Calculations with HISS in the unnamed code gave the density of states near the Fermi level and mean nearest-neighbour distance of the 9 crystals that contain tantalum shown below. The column of mean atomic mass derives from composition alone.

```
crystal           DOS within 0.2 eV of the Fermi level (states/eV per atom)  mean nearest-neighbour distance (Å)  mean atomic mass (u)
TaPd (CsCl type)                                                      1.170                                2.776                143.69
TiTaW2 (Heusler)                                                      0.952                                2.764                149.12
TaMoSi (Fmmm)                                                         0.544                                2.548                101.66
HfTaCN (R3m)                                                          0.232                                2.216                 96.36
TiTa2N (P4/nmm)                                                       0.357                                2.201                105.94
TaNbSi (Fmmm)                                                         0.373                                2.588                100.65
TaNbW2 (Heusler)                                                      0.689                                2.783                160.38
TaAu3 (P4/mmm)                                                        0.418                                2.879                192.96
HfTaSi (Fmmm)                                                         0.430                                2.649                129.17
```

Crystals with a higher mean atomic mass tend to have a larger mean nearest-neighbour distance as well. TiTa2N and TaNbSi depart from this. TiTa2N has the higher mean atomic mass (105.94 u against 100.65 u), yet its mean nearest-neighbour distance is smaller (2.201 Å against 2.588 Å). TaAu3 shows the largest mean nearest-neighbour distance of the set, 2.879 Å, and TiTa2N the smallest, 2.201 Å.